# The work function, band gap and surface energy of films with (11-20) faces from calculation

Calculations with VASP at the PBE level supply the work function, band gap and surface energy of the 11 films with (11-20) faces assembled in the table.

| crystal | crystal structure | film | work function (eV) | band gap (eV) | surface energy (J/m²) |
|---|---|---|---|---|---|
| Al4NiCu2(11-20) | R3m | 5.5 Å | 4.289 | 0.0 | 1.162 |
| Ti4Al2CN(11-20) | P-3m1 | 7.6 Å | 3.268 | 0.0 | 2.322 |
| NiPtSi(11-20) | P3m1 | 3.9 Å | 4.983 | 0.0 | 1.640 |
| Zr2CS(11-20) | P6_3/mmc | 5.1 Å | 3.433 | 0.0 | 2.137 |
| MgHf(11-20) | WC type | 4.6 Å | 3.455 | 0.0 | 1.293 |
| TiMoCS(11-20) | P-6m2 | 4.8 Å | 4.450 | 0.0 | 1.656 |
| TiNbCN(11-20) | R3m | 4.6 Å | 3.798 | 0.0 | 2.915 |
| ScNbC2(11-20) | R-3m | 8.0 Å | 3.768 | 0.0 | 2.937 |
| Ru(11-20) | hcp | 5.4 Å | 4.537 | 0.0 | 3.331 |
| ZrHfNbN3(11-20) | P3m1 | 6.4 Å | 3.148 | 0.0 | 2.451 |
| Lu(11-20) | hcp | 10.5 Å | 3.093 | 0.0 | 1.131 |

Knowing the work function of a crystal in this set says little about its surface energy, since the two vary without any evident pattern. At one end of the range of surface energies stands Ru(11-20) with 3.331 J/m², at the other Lu(11-20) with 1.131 J/m². With almost matching work functions of 3.148 eV and 3.093 eV, ZrHfNbN3(11-20) and Lu(11-20) nonetheless differ distinctly in surface energy (2.451 J/m² versus 1.131 J/m²).